### A table of mean nearest-neighbour distance and electron affinity for films with (110) faces that contain antimony

The table below collects the mean nearest-neighbour distance and electron affinity for 7 films with (110) faces that contain antimony, computed with LDA in the unnamed code.

```
crystal,crystal structure,film,mean nearest-neighbour distance (Å),electron affinity (eV)
Ga2SbP(110),–,"9 Å, P at the surface",2.428,4.7
In3Sb2P(110),–,"14 Å, P at the surface",2.669,4.6
In3Sb2As(110),–,"14 Å, As at the surface",2.710,4.4
Ga2SbAs(110),–,"9 Å, As at the surface",2.495,4.3
GaSb(110),zinc blende,12.8 Å,2.609,4.3
InSb(110),zinc blende,9.1 Å,2.782,4.1
K3Sb(110),Fm-3m,14.5 Å,3.431,2.6
```

Nothing in the table has an electron affinity above that of Ga2SbP(110), 4.7 eV, or below that of K3Sb(110), 2.6 eV. Most of the time, the crystal with the larger electron affinity is the one with the smaller mean nearest-neighbour distance. One exception is In3Sb2P(110) against Ga2SbAs(110): In3Sb2P(110) has the larger electron affinity (4.6 eV against 4.3 eV), yet its mean nearest-neighbour distance is larger, 2.669 Å against 2.495 Å.